The table below gives the net spin moments per atom of 15 crystals that contain nickel, calculated with r2SCAN in the unnamed plane-wave code. Mean atomic masses are included for reference. They are fixed by the composition and do not come from the calculations.

| crystal | structure | net moment per atom (μB) | mean atomic mass (u) |
|---|---|---|---|
| MnFeCoNi | P4mm | 2.369 | 57.10 |
| Fe2CoNi2 | I4mm | 1.871 | 57.60 |
| Mn2FeCo2Ni2Cu | P4mm | 1.823 | 58.06 |
| Co3Ni3Ru | R3m | 1.207 | 64.85 |
| NiPt2 | fluorite | 0.705 | 149.62 |
| NiPd | R-3m | 0.587 | 82.56 |
| Ti3Ni2 | P-3m1 | 0.520 | 52.20 |
| Co2Ni2SiGe | Pm | 0.383 | 55.99 |
| MnNi6S8 | Fm-3m | 0.304 | 44.24 |
| In3Ni4Au | P-6m2 | 0.299 | 97.03 |
| In2NiS4 | spinel | 0.286 | 59.51 |
| TiTlNi | P-62m | 0.247 | 103.65 |
| Al2Ni5Pt | I4/mmm | 0.227 | 67.81 |
| Sr2NiMoO6 | I4/m | 0.200 | 42.59 |
| NiF2 | rutile | 0.000 | 32.23 |

The net spin moment per atom ranges from 0.000 μB for NiF2 up to 2.369 μB for MnFeCoNi. No clear relationship between the mean atomic mass and the net spin moment per atom emerges from this table. The 3 crystals that contain iron have a mean net spin moment per atom of 2.021 μB, against 0.414 μB for the rest. The net spin moments per atom of MnFeCoNi and Co2Ni2SiGe, at 2.369 μB and 0.383 μB, are well apart, even though their mean atomic masses are nearly equal at 57.10 u and 55.99 u.